For 9 crystals of space group P-4m2, the table reports the transverse speed of sound and bulk modulus as calculated with LDA in VASP.

```
crystal	transverse speed of sound (km/s)	bulk modulus (GPa)
B2AsN	6.1	216.72
Ti2NiPtGe2	3.0	173.61
ZrTiNi2Ge2	3.5	165.70
MgZn2CdO4	2.4	141.69
GaInP2	3.0	79.16
ZnBeSe2	2.8	77.59
GaAlSb2	2.5	56.09
Cd2TeSe	1.6	51.50
ZnHg3Te4	1.5	48.89
```

B2AsN shows the highest transverse speed of sound in the table, at 6.1 km/s, while ZnHg3Te4 shows the lowest transverse speed of sound, at 1.5 km/s. As a rule, the transverse speed of sound is higher where the bulk modulus is higher, with some exceptions. MgZn2CdO4 runs against this trend. Its bulk modulus is higher than that of ZnBeSe2 (141.69 GPa against 77.59 GPa), yet its transverse speed of sound is lower (2.4 km/s against 2.8 km/s). Whether all of these crystals can be made does not follow from such calculations. Some exist only on paper.